**Properties of crystals of space group Pm-3m that contain oxygen: formation energy, mean nearest-neighbour distance and bulk modulus**

Listed here are 13 crystals of space group Pm-3m that contain oxygen together with their formation energy, mean nearest-neighbour distance and bulk modulus. All values were obtained from PBE calculations carried out in VASP 6.6.1.

| crystal | formation energy (eV/atom) | mean nearest-neighbour distance (Å) | bulk modulus (GPa) |
|---|---|---|---|
| CeZr3O8 | −3.376 | 2.24 | 218.4 |
| Ce3ZrO8 | −3.420 | 2.29 | 187.7 |
| Mg3ZnO4 | −2.374 | 2.14 | 155.6 |
| Ca3ZnO4 | −2.492 | 2.37 | 112.8 |
| Ca4SO3 | −2.545 | 2.56 | 82.6 |
| Ba3CdO4 | −2.005 | 2.73 | 71.3 |
| Ca4S3O | −2.200 | 2.77 | 62.5 |
| Yb3SnO | −1.798 | 2.57 | 62.5 |
| SnPb3O | −0.310 | 2.76 | 52.9 |
| Ba4SeO3 | −2.159 | 2.98 | 51.8 |
| Eu3GaO | −1.344 | 2.68 | 50.1 |
| Sr3PbO | −1.457 | 2.82 | 41.5 |
| Ba3SiO | −1.140 | 2.93 | 39.2 |

A higher formation energy tends to go with a lower bulk modulus, although the relation is not strict. Against this tendency, the bulk modulus of SnPb3O is higher than that of Sr3PbO, 52.9 GPa as opposed to 41.5 GPa, even though SnPb3O has the higher formation energy of the two (−0.310 eV/atom as opposed to −1.457 eV/atom). Mg3ZnO4 likewise departs from the trend. Its formation energy (−2.374 eV/atom) is higher than that of Ca4SO3 (−2.545 eV/atom), while its bulk modulus, at 155.6 GPa, is higher than the 82.6 GPa of Ca4SO3. Values of the formation energy extend from −0.310 eV/atom in the case of SnPb3O to −3.420 eV/atom in the case of Ce3ZrO8.